The band gap, ionisation energy and electron affinity of films that contain oxygen

Using VASP 6.6.1 with RPBE, the band gap, ionisation energy and electron affinity were calculated for 14 films that contain oxygen, and the results are gathered in the table. The structures used here come from a prior relaxation with PBEsol.

| crystal | crystal structure | film | band gap (eV) | ionisation energy (eV) | electron affinity (eV) |
|---|---|---|---|---|---|
| HfO2(001) | – | 8 Å, Hf at the surface | 3.157 | 5.04 | 1.9 |
| MgO(10-10) | P6_3/mmc | 12.1 Å | 3.134 | 5.06 | 1.9 |
| ScAlO3(11-20) | R3c | 10.1 Å | 3.988 | 6.47 | 2.5 |
| AlCuO2(11-20) | P6_3/mmc | 7.1 Å | 1.577 | 4.41 | 2.8 |
| Hf3W2O10(001) | – | 8 Å, W at the surface | 0.339 | 3.66 | 3.3 |
| Mg3ZnO4(010) | C2/m | 4.5 Å | 0.708 | 4.07 | 3.4 |
| Ta2O5(010) | Cmmm | 6.5 Å | 2.012 | 5.44 | 3.4 |
| LiNbO3(11-20) | R3c | 10.3 Å | 3.132 | 6.79 | 3.7 |
| YTaO4(010) | P2_1/c | 7.4 Å | 3.610 | 7.29 | 3.7 |
| Cu2O(111) | Pn-3m | 9.8 Å | 0.569 | 4.58 | 4.0 |
| NbGaO4(100) | C2/m | 17.9 Å | 3.352 | 7.54 | 4.2 |
| SiO2(0001) | P3_221 | 5.5 Å | 3.628 | 8.14 | 4.5 |
| Sc2TaNbO8(001) | Immm | 10.3 Å | 2.128 | 6.87 | 4.7 |
| SnO2(110) | rutile | 10.1 Å | 0.861 | 7.08 | 6.2 |

Broadly, crystals with a larger band gap also tend to have a higher ionisation energy. Not every crystal follows this pattern. Compare HfO2(001) and SnO2(110), whose band gap values are 3.157 eV and 0.861 eV, respectively. Although the band gap of HfO2(001) is larger, its ionisation energy (5.04 eV) is lower than that of SnO2(110) (7.08 eV).